We take 9 crystals of space group Cm and compare their formation energy and density of states near the Fermi level, calculated with PBE using SIESTA 5.4.2. The mean atomic mass is not a calculated result. It follows directly from the formula.

| crystal | formation energy (eV/atom) | mean atomic mass (u) | DOS within 0.2 eV of the Fermi level (states/eV per atom) |
|---|---|---|---|
| ZrTi2V2N5 | -1.588 | 35.89 | 0.616 |
| Hf2Ti2CN3 | -1.701 | 63.34 | 0.364 |
| TiTa2NbC4 | -0.774 | 68.84 | 0.323 |
| VW2Si5Ge | -0.308 | 70.19 | 0.321 |
| Ta3Si5Ge | -0.368 | 83.99 | 0.283 |
| NbW2Si5Ge | -0.328 | 74.85 | 0.263 |
| TaW2Si5Ge | -0.300 | 84.63 | 0.253 |
| Al3NiCu3 | -0.307 | 47.18 | 0.243 |
| Al3GaSb3N | -0.136 | 66.24 | 0.154 |

Crystals with a higher density of states near the Fermi level tend to have a lower formation energy, though not in every case. Compare ZrTi2V2N5 and Hf2Ti2CN3. The density of states near the Fermi level of ZrTi2V2N5 is higher (0.616 states/eV per atom against 0.364 states/eV per atom), but its formation energy is higher (-1.588 eV/atom against -1.701 eV/atom).